### Work function and density of states near the Fermi level for a set of films that contain boron

Here you find 13 films that contain boron with their work function and density of states near the Fermi level, all calculated with PBE using CP2K. Before these calculations, I relaxed the crystal structures with a different method, PBEsol.

```
crystal          crystal structure                    film  work function (eV)  DOS within 0.2 eV of the Fermi level (states/eV per atom)
CoB(001)                      Pnma                   7.8 Å                5.03                                                       0.73
ScVB2(010)                  P2_1/m                   9.2 Å                3.61                                                       0.66
MnFe3B4(001)                     –  8 Å, Mn at the surface                4.65                                                       0.56
MnFeB2(010)                 Pmc2_1                  12.1 Å                4.61                                                       0.53
La3Ni2B2N3(100)             I4/mmm                   5.6 Å                2.68                                                       0.47
Ru2B3(10-10)              P6_3/mmc                  10.0 Å                5.10                                                       0.33
NbB2(11-20)                      –  9 Å, Nb at the surface                4.79                                                       0.31
TaB(001)                      Cmcm                   9.4 Å                3.58                                                       0.28
MoB4(110)                     Immm                  10.1 Å                5.02                                                       0.24
RhB(10-10)               NiAs type                   8.7 Å                4.35                                                       0.23
HfNb2B6(11-20)                   –  9 Å, Hf at the surface                4.63                                                       0.14
InBAsN(11-20)                  R3m                   5.2 Å                4.67                                                       0.12
LaB6(111)                    Pm-3m                  11.9 Å                4.08                                                       0.11
```

Of all entries, CoB(001) has the highest density of states near the Fermi level, at 0.73 states/eV per atom, and LaB6(111) the lowest, at 0.11 states/eV per atom. In this table, density of states near the Fermi level and work function are not related in any clear way.